## Maximum zone-centre phonon frequency without LO shift, effective hole mass and minimum optical phonon frequency in crystals that contain caesium, calculated values

For 13 crystals that contain caesium, the table gives the maximum zone-centre phonon frequency without LO shift, effective hole mass and minimum optical phonon frequency as calculated with PBE using VASP 6.6.1.

| crystal | max. phonon at Γ, no LO shift (cm⁻¹) | hole mass (mₑ) | min. optical phonon at Γ (cm⁻¹) |
|---|---|---|---|
| Cs2Sn2Br3Cl3 (P-4m2) | 181.55 | 0.1 | −99.33 |
| Cs2GePbI6 (P4/mmm) | 107.92 | 0.1 | −99.59 |
| CsGeBr3 (R3m) | 174.21 | 0.2 | 18.55 |
| CsAu3PCl (P3m1) | 363.59 | 0.3 | 15.69 |
| Cs2AgSbCl6 (Fm-3m) | 250.37 | 0.4 | 22.48 |
| Cs2InAuBr6 (I4/mmm) | 208.64 | 0.7 | −30.14 |
| Cs6IBrO2 (P4/mmm) | 233.00 | 0.9 | −62.70 |
| Cs2InCuBr6 (I4/mmm) | 249.00 | 1.0 | −46.72 |
| CsReS4 (I4_1/amd) | 500.78 | 1.1 | −28.39 |
| CsTlBr2 (P-3m1) | 87.10 | 1.7 | 22.86 |
| CsLi6BiO6 (R-3m) | 528.03 | 1.7 | 86.83 |
| CsLiTeO4 (I-4) | 770.03 | 2.8 | 61.52 |
| Cs2S3 (Cmc2_1) | 451.57 | 3.8 | 28.26 |

Averaged over the 3 crystals that contain chlorine, the effective hole mass is 0.3 mₑ, against 1.4 mₑ for the rest. Where the effective hole mass is larger, the minimum optical phonon frequency is usually higher as well. Compared with CsGeBr3, Cs6IBrO2 has the larger effective hole mass (0.9 mₑ against 0.2 mₑ) and still the lower minimum optical phonon frequency (−62.70 cm⁻¹ against 18.55 cm⁻¹). Phonon frequencies printed with a minus sign are imaginary. They show that the structure cannot remain stable in this form.